Table of net spin moment per atom and formation energy for crystals that contain gold

Below are the net spin moment per atom and formation energy of 10 crystals that contain gold. They were calculated with PBE+U. The program was VASP.

\begin{tabular}{lrrr}
\hline
crystal & structure & net moment per atom (μB) & formation energy (eV/atom) \\
\hline
Gd3CoAu & C2/m & 4.486 & -0.38 \\
LaEuAu7 & R-3m & 0.807 & -0.51 \\
EuCdAu & Pnma & 2.402 & -0.62 \\
Gd3Al2Au6 & Im-3m & 2.074 & -0.62 \\
EuAl2Au2 & P4/nmm & 0.000 & -0.66 \\
LaGd2Al4Au4 & Immm & 1.352 & -0.68 \\
GdAlAu2 & Pnma & 0.000 & -0.73 \\
CoAu2GeO4 & Pc & 0.000 & -1.07 \\
NaCo2AuO3 & P2\_12\_12\_1 & 0.000 & -1.07 \\
Cr2AuO4 & spinel & 0.714 & -1.63 \\
\hline
\end{tabular}

Consider the 3 crystals that contain oxygen. Their net spin moment per atom has a mean of 0.238 μB. The other crystals have a mean net spin moment per atom of 1.589 μB. As a rule, a higher formation energy goes with a larger net spin moment per atom in this table. Compare EuAl2Au2 with Cr2AuO4. The formation energy is higher for EuAl2Au2 (−0.66 eV/atom against −1.63 eV/atom). The net spin moment per atom is smaller for EuAl2Au2 (0.000 μB against 0.714 μB). This runs against the tendency.